**The surface energy and mean nearest-neighbour distance of films with (110) faces that contain aluminium**

This section collects the surface energy and mean nearest-neighbour distance of 8 films with (110) faces that contain aluminium. Every value was obtained from PET-OMAD-S calculations carried out in UPET.

```
crystal	crystal structure	film	surface energy (J/m²)	mean nearest-neighbour distance (Å)
Al3PN2(110)	Cmc2_1	10.1 Å	1.4	1.95
Sc4AlN5(110)	I4/m	4.9 Å	2.2	2.03
ScAlN2(110)	P4/mmm	10.7 Å	1.1	2.08
AlP(110)	zinc blende	9.7 Å	1.0	2.34
Al2Cu(110)	antifluorite	10.1 Å	1.4	2.47
AlW2Si3(110)	P4mm	4.6 Å	2.3	2.52
Li9Al4(110)	P-1	13.0 Å	0.9	2.67
TiAl2Ag(110)	P4/mmm	8.1 Å	1.5	2.76
```

Within this set, the mean nearest-neighbour distance of a crystal gives little indication of its surface energy.